Computed bulk modulus and band gap for a set of crystals of two elements

The table below gives the bulk modulus and band gap of 9 crystals of two elements, as calculated with PBE+D3(BJ) in GPAW.

```
crystal  structure  bulk modulus (GPa)  band gap (eV)
MoS2          R-3m                  59          0.000
GaSe        P6_3mc                  32          0.817
PtAs2    CdI2 type                 107          0.000
ZrSe2         Pa-3                  88          0.000
BiTe     NiAs type                  48          0.000
VCl2     CdI2 type                  28          1.216
SiS2         I-42d                  31          2.873
GaS      rock salt                  79          0.000
AsI3           R-3                  14          1.978
```

Of the crystals in the table, PtAs2 has the highest bulk modulus, at 107 GPa, and AsI3 the lowest, at 14 GPa. Taken as a whole, the table shows a lower bulk modulus for crystals whose band gap is larger. Compare SiS2 and VCl2: the band gap is larger for SiS2 (2.873 eV against 1.216 eV), whereas the bulk modulus of SiS2 is higher (31 GPa against 28 GPa). This does not follow the tendency.